Density of states near the Fermi level, density and mean nearest-neighbour distance across crystals of space group Amm2

We calculated density of states near the Fermi level, density and mean nearest-neighbour distance for 10 crystals of space group Amm2 with rev-vdW-DF2, using VASP. The table gives the results.

```
crystal    DOS within 0.2 eV of the Fermi level (states/eV per atom)  density (g/cm³)  mean nearest-neighbour distance (Å)
MgCuSn2H6                                                       0.14            4.027                                1.610
Au2ICl                                                          0.15            9.987                                2.736
AlCuS2                                                          0.17            3.676                                2.352
AlCuSe2                                                         0.20            5.061                                2.500
AlCuTe2                                                         0.25            5.705                                2.711
MoSeO6                                                          0.25            4.332                                1.782
LiSn2C4                                                         0.26            4.645                                1.794
SnPbAsF                                                         0.35            7.122                                2.730
ZnNiO4                                                          0.49            5.523                                1.928
CrNiO4                                                          0.54            4.683                                1.848
```

The density of states near the Fermi level is highest for CrNiO4, at 0.54 states/eV per atom, and lowest for MgCuSn2H6, at 0.14 states/eV per atom. In this set, the density of states near the Fermi level does not follow the density in any clear way. Down the group, the density of states near the Fermi level grows steadily: AlCuS2 0.17 states/eV per atom, AlCuSe2 0.20 states/eV per atom, AlCuTe2 0.25 states/eV per atom. Of the crystals listed, 3 contain oxygen. Their mean density of states near the Fermi level is 0.43 states/eV per atom, compared with 0.22 states/eV per atom for the others.